**Crystals that contain ruthenium: density and mean nearest-neighbour distance from calculations**

What you see in the table are the density and mean nearest-neighbour distance of 11 crystals that contain ruthenium, calculated with PET-OMat-S using UPET. The mean atomic mass is just the formula's atomic masses averaged, so it is not an output of the calculations.

| crystal | structure | density (g/cm³) | mean atomic mass (u) | mean nearest-neighbour distance (Å) |
|---|---|---|---|---|
| La3Al2RuO9 | P4/mmm | 6.85 | 48 | 2.071 |
| TaNbRu6 | P4/mmm | 12.34 | 110 | 2.756 |
| CuAg2Ru | P3m1 | 10.36 | 95 | 2.685 |
| PdRu4Si | P-6m2 | 10.67 | 90 | 2.503 |
| Al7Cu3Ir2Ru2 | P4mm | 8.53 | 69 | 2.567 |
| RhRu5 | C2/m | 12.16 | 101 | 2.666 |
| Ta2CrRuN2 | P4mm | 12.87 | 90 | 2.120 |
| TiTaRu2 | P4/mmm | 11.72 | 108 | 2.690 |
| NbRuN2 | P-6 | 8.22 | 55 | 2.030 |
| ZrRu2N3 | I4/mmm | 8.76 | 56 | 2.090 |
| TiTaRu2 | P2/m | 11.28 | 108 | 2.661 |

Roughly speaking, the crystals that have the higher density are also the ones with the higher mean atomic mass, though there are exceptions. Not every pair fits. For Ta2CrRuN2 the density is 12.87 g/cm³ and for TiTaRu2 (P2/m) it is 11.28 g/cm³, so Ta2CrRuN2 is ahead there. Its mean atomic mass, however, is lower: 90 u for Ta2CrRuN2, 108 u for TiTaRu2 (P2/m).

Here TiTaRu2 (P2/m) has heavier atoms than Ta2CrRuN2 and is still less dense. The explanation is the volume: each atom of TiTaRu2 (P2/m) takes 15.87 Å³, each atom of Ta2CrRuN2 only 11.68 Å³. Density is mean atomic mass divided by volume per atom, so nothing else is needed. Of all the crystals here, Ta2CrRuN2 has the highest density, at 12.87 g/cm³, and La3Al2RuO9 has the lowest, at 6.85 g/cm³. Group the crystals into those that contain tantalum, 4 of them, and the others. The mean density is 12.05 g/cm³ for the first group and 9.36 g/cm³ for the second.